This table holds calculated values of the elastic constant C33, elastic constant C44 and elastic constant C13 for 16 crystals that contain yttrium. The calculations were done in CP2K 2026.2 at the LDA level. Whether every one of these crystals can be made is not something these calculations can answer. Some exist only as calculated structures.

| crystal | C33 (GPa) | C44 (GPa) | C13 (GPa) |
|---|---|---|---|
| KYMgN2 (P-4m2) | 59.41 | 3.0 | 8 |
| YBiI6 (R3) | 22.05 | 7.0 | 6 |
| Y2Se3 (R-3m) | 42.30 | 7.7 | 15 |
| YInAg2Se4 (I-4) | 72.76 | 7.7 | 56 |
| YAgO2 (P6_3/mmc) | 291.48 | 8.8 | 93 |
| YInAg2S4 (I-4) | 85.28 | 10.2 | 64 |
| LaYGeI2 (R3m) | 34.54 | 11.0 | 13 |
| YCuO2 (P6_3/mmc) | 307.83 | 12.6 | 105 |
| YScAs2 (P4/mmm) | 221.74 | 41.3 | 28 |
| Y2Se3 (P-3m1) | 73.54 | 42.2 | 59 |
| YScP2 (P4/mmm) | 247.72 | 48.8 | 31 |
| YInN2 (R-3m) | 316.47 | 73.0 | 104 |
| YInN2 (P4/mmm) | 324.71 | 109.0 | 105 |
| YAlN2 (R-3m) | 439.25 | 111.9 | 101 |
| YSc2InN4 (I4/mmm) | 363.24 | 130.8 | 128 |
| YSc2GaN4 (I4/mmm) | 403.70 | 131.6 | 143 |

YSc2GaN4 has the highest elastic constant C44 of the table, 131.6 GPa. At the other end is KYMgN2, with 3.0 GPa. Crystals with a higher elastic constant C33 mostly have a higher elastic constant C44 as well, although this is a tendency rather than a strict rule. An exception appears with YAgO2 and Y2Se3 (P-3m1). The elastic constant C44 of YAgO2 is lower (8.8 GPa, against 42.2 GPa for Y2Se3 (P-3m1)), even though YAgO2 has the higher elastic constant C33 (291.48 GPa, against 73.54 GPa). If we separate out the 6 crystals that contain nitrogen, their elastic constant C44 averages 93.2 GPa. For the rest, the average is 19.7 GPa.